## Sheets that contain tellurium: calculated mean nearest-neighbour distance and band gap

For 9 sheets that contain tellurium, the mean nearest-neighbour distance and band gap given below were computed with SIESTA 5.4.2 at the RPBE level.

```
crystal        mean nearest-neighbour distance (Å)  band gap (eV)
Bi2Sb4Te3Se6                                  2.95           0.74
HfSnTe2Se2                                    2.79           0.00
Bi2As4Te3Se6                                  2.79           0.70
MoTe2                                         2.78           0.96
Hf2Sn2Te3Se4S                                 2.75           0.00
Ga4Bi2Te3Se6                                  2.72           0.00
SnTeS                                         2.63           0.00
Hf2Sn2TeSe4S3                                 2.62           0.25
WTeS                                          2.54           1.31
```

A similar mean nearest-neighbour distance does not imply a similar band gap, as the case of HfSnTe2Se2 (2.79 Å, 0.00 eV) and MoTe2 (2.78 Å, 0.96 eV) shows. No consistent trend connects the mean nearest-neighbour distance with the band gap in the present data. The 4 crystals that contain tin have a mean band gap of 0.06 eV, compared with 0.74 eV for the remaining entries.